**Density and band gap: values for crystals that contain selenium**

Calculations with PBE in VASP supplied the density and band gap shown below for 11 crystals that contain selenium. The mean atomic mass requires no calculation beyond the formula itself. Calculations with PBE usually underestimate band gaps relative to measured values. As a rule, PBE gives slightly larger volumes than those measured, and hence slightly lower densities.

```
crystal	structure	density (g/cm³)	band gap (eV)	mean atomic mass (u)
CsBiP2Se6	P2_1	4.529	1.92	88
CdGe4Te3Se2	I4mm	5.855	0.00	94
Rb4SeS	P4/mmm	2.962	1.84	75
Cs2SeBr6	Fm-3m	3.967	1.92	92
NaSc2AgTeSe3	Pmmm	5.271	0.00	73
HgPb2Te2Se	P-3m1	8.343	0.00	158
Ga2Tl2Te3Se	Fmm2	6.695	0.53	126
Mg3Pb3Se4S2	P4mm	5.901	1.00	90
AgSnTeSe	R3m	6.950	0.00	108
Cd3Hg3Te4Se2	P3m1	6.460	0.00	134
Zn2CdSe3	Cm	5.196	0.79	80
```

No crystal in the table exceeds the density of HgPb2Te2Se, which is 8.343 g/cm³, and none falls below that of Rb4SeS, which is 2.962 g/cm³. There is a general tendency for the density to be higher in crystals with a higher mean atomic mass. Compared with NaSc2AgTeSe3, Cs2SeBr6 has the higher mean atomic mass (92 u against 73 u) and yet the lower density (3.967 g/cm³ against 5.271 g/cm³). That Cs2SeBr6 is less dense than NaSc2AgTeSe3 while having heavier atoms is explained entirely by the greater room its atoms occupy, 38.3 Å³ per atom compared with 23.0 Å³. Density is mean atomic mass over volume per atom. Averaged over the 6 crystals that contain tellurium, the density is 6.596 g/cm³. The remaining crystals average 4.511 g/cm³.